Results for crystals of three elements: density and mean nearest-neighbour distance

The table below lists the density and mean nearest-neighbour distance of 17 crystals of three elements, calculated with r2SCAN in the unnamed plane-wave code. The column for mean atomic mass is computed from the formula of each crystal and is independent of the method used.

\begin{tabular}{lrrrr}
\hline
crystal & structure & density (g/cm³) & mean atomic mass (u) & mean nearest-neighbour distance (Å) \\
\hline
Be3CuS4 & P-43m & 2.990 & 27 & 2.13 \\
V3Al3N8 & P-6 & 3.305 & 25 & 1.77 \\
Mg6TeSe5 & C2/m & 4.308 & 56 & 2.71 \\
YAl3N4 & Cmmm & 4.708 & 28 & 2.08 \\
CrAgS2 & R3m & 5.075 & 56 & 2.41 \\
MgZnSe2 & P4/mmm & 5.230 & 62 & 2.70 \\
RbBiF4 & R-3m & 5.606 & 62 & 2.40 \\
In2Ge2O7 & C2/m & 5.666 & 44 & 1.81 \\
Ni4PtSi10 & Immm & 5.771 & 47 & 2.35 \\
NiAsO4 & I4\_1md & 5.912 & 33 & 1.81 \\
GeSnTe2 & R-3m & 6.309 & 112 & 3.05 \\
LiSiPb & P6\_3/mmc & 6.334 & 81 & 2.90 \\
Zn2HgSe3 & P1 & 6.978 & 95 & 2.47 \\
TiNbCu & P4/nmm & 7.324 & 68 & 2.68 \\
TaAlCu & Amm2 & 10.471 & 90 & 2.55 \\
FeNi4Pt3 & I4/mmm & 14.266 & 109 & 2.60 \\
TaW2Mo3 & P4/mmm & 14.422 & 139 & 2.74 \\
\hline
\end{tabular}

Crystals with a higher mean atomic mass tend to have a higher density as well, although the relation is not strict. The tendency does not hold for MgZnSe2 and NiAsO4: with 62 u the mean atomic mass of MgZnSe2 is higher than the 33 u of NiAsO4, while the density of MgZnSe2, 5.230 g/cm³, is lower than that of NiAsO4, 5.912 g/cm³. The atoms of MgZnSe2 occupy more room than those of NiAsO4 (19.654 Å³ against 9.250 Å³ per atom). This accounts for the lower density of MgZnSe2, even though its atoms are heavier. At the two ends of the range in density are Be3CuS4, with 2.990 g/cm³, and TaW2Mo3, with 14.422 g/cm³.